**Table of electron affinity, surface energy, ionisation energy and band gap for films with (100) faces that contain oxygen**

For 8 films with (100) faces that contain oxygen, the electron affinity, surface energy, ionisation energy and band gap were calculated with PBE in SIESTA and collected in the table below.

```json
[
  {"crystal": "WO3(100)", "crystal structure": "P4/ncc", "film": "10.7 Å", "electron affinity (eV)": 7.062, "surface energy (J/m²)": 0.75, "ionisation energy (eV)": 8.41, "band gap (eV)": 1.4},
  {"crystal": "ZrGeO4(100)", "crystal structure": "Cmmm", "film": "6.6 Å", "electron affinity (eV)": 6.227, "surface energy (J/m²)": 0.54, "ionisation energy (eV)": 7.75, "band gap (eV)": 1.5},
  {"crystal": "HfTiO4(100)", "crystal structure": "P-42_1m", "film": "9.5 Å", "electron affinity (eV)": 4.393, "surface energy (J/m²)": 0.91, "ionisation energy (eV)": 7.30, "band gap (eV)": 2.9},
  {"crystal": "HfO2(100)", "crystal structure": "P4_2/mnm", "film": "7.3 Å", "electron affinity (eV)": 3.614, "surface energy (J/m²)": 1.31, "ionisation energy (eV)": 7.39, "band gap (eV)": 3.8},
  {"crystal": "ZrO2(100)", "crystal structure": "P4_2/mnm", "film": "4.9 Å", "electron affinity (eV)": 3.123, "surface energy (J/m²)": 1.05, "ionisation energy (eV)": 7.36, "band gap (eV)": 4.2},
  {"crystal": "La2Si3N4O3(100)", "crystal structure": "P-42_1m", "film": "11.7 Å", "electron affinity (eV)": 1.899, "surface energy (J/m²)": 2.16, "ionisation energy (eV)": 3.89, "band gap (eV)": 2.0},
  {"crystal": "Na2HgO2(100)", "crystal structure": "I4/mmm", "film": "6.9 Å", "electron affinity (eV)": 1.709, "surface energy (J/m²)": 0.71, "ionisation energy (eV)": 2.63, "band gap (eV)": 0.9},
  {"crystal": "Sr2HfTiO6(100)", "crystal structure": "I4/m", "film": "5.7 Å", "electron affinity (eV)": 1.541, "surface energy (J/m²)": 0.98, "ionisation energy (eV)": 5.04, "band gap (eV)": 3.5}
]
```

The largest band gap was calculated for ZrO2(100), at 4.2 eV, and the smallest band gap for Na2HgO2(100), at 0.9 eV. Crystals with a higher surface energy tended to have a larger band gap as well. Not every crystal followed this tendency. La2Si3N4O3(100), with a surface energy of 2.16 J/m², had a higher surface energy than ZrO2(100) (1.05 J/m²), yet its band gap of 2.0 eV was smaller than the 4.2 eV of ZrO2(100). Averaged over the 3 crystals that contain hafnium, the band gap was 3.4 eV, and over the rest 2.0 eV.